Below are the gap between filled and empty levels, defect formation energy, maximum shift of a host atom and outward shift of the neighbours of 12 point defects in crystals that contain carbon, all calculated with PBE in Quantum ESPRESSO 7.5.

```
crystal	crystal structure	defect	gap between filled and empty levels (eV)	defect formation energy (eV)	max. shift of a host atom (Å)	mean outward shift of neighbours (Å)
Si5PbC6	P3m1	Pb-on-Si antisite (site 5 of 5), cell of 36 atoms	0.357	3.94	0.4	0.28
SrCaC2O6	Pmc2_1	Ca vacancy, cell of 39 atoms	0.000	8.83	0.4	0.27
ZrSiC2	P3m1	Zr-on-Si antisite (site 1 of 3), cell of 36 atoms	0.639	-0.76	0.3	0.23
SiC	R3m	Si-on-C antisite (site 5 of 5), cell of 40 atoms	0.515	4.17	0.3	0.22
HfSiC2	R3m	Hf-on-Si antisite, +2.25% biaxial strain in the (0001) plane, cell of 28 atoms	1.020	-1.03	0.2	0.20
Si3Pb2C5	C2	C vacancy (site 3 of 3), cell of 29 atoms	0.116	1.11	0.3	0.17
C	diamond	C vacancy, cell of 31 atoms	0.000	6.37	0.1	0.12
CaCN2	R-3m	N-on-C antisite, cell of 32 atoms	0.000	3.64	0.0	0.00
Y3C2I	P-3m1	I vacancy, cell of 23 atoms	0.000	2.71	0.0	0.00
ScAlCS	Pmm2	S vacancy, cell of 31 atoms	0.048	3.99	0.1	-0.02
TiSiC2	P3m1	C vacancy (site 8 of 8), cell of 47 atoms	0.000	1.19	0.1	-0.03
Al2CS	R3m	S vacancy, −2% biaxial strain in the (0001) plane, cell of 27 atoms	0.891	2.82	0.3	-0.21
```

In terms of outward shift of the neighbours, the range runs from −0.21 Å for the S vacancy in Al2CS up to 0.28 Å for the Pb-on-Si antisite in Si5PbC6. There is a tendency for a larger outward shift of the neighbours to come with a larger maximum shift of a host atom. The C vacancy in C and the S vacancy in Al2CS go the other way. The outward shift of the neighbours is 0.12 Å for the C vacancy in C and −0.21 Å for the S vacancy in Al2CS, so larger for the C vacancy in C, but the maximum shift of a host atom of the C vacancy in C is smaller, 0.1 Å against 0.3 Å. Comparing the N-on-C antisite in CaCN2 with the C vacancy in TiSiC2 also breaks the pattern. With 0.00 Å, the N-on-C antisite in CaCN2 has the larger outward shift of the neighbours of the two (against −0.03 Å for the C vacancy in TiSiC2), while its maximum shift of a host atom of 0.0 Å is smaller than the 0.1 Å of the C vacancy in TiSiC2. A mean outward shift of the neighbours of 0.18 Å holds for the 6 crystals that contain silicon, compared with 0.03 Å for the others. All defects here are neutral. Their energies refer to atoms exchanged with the pure elements.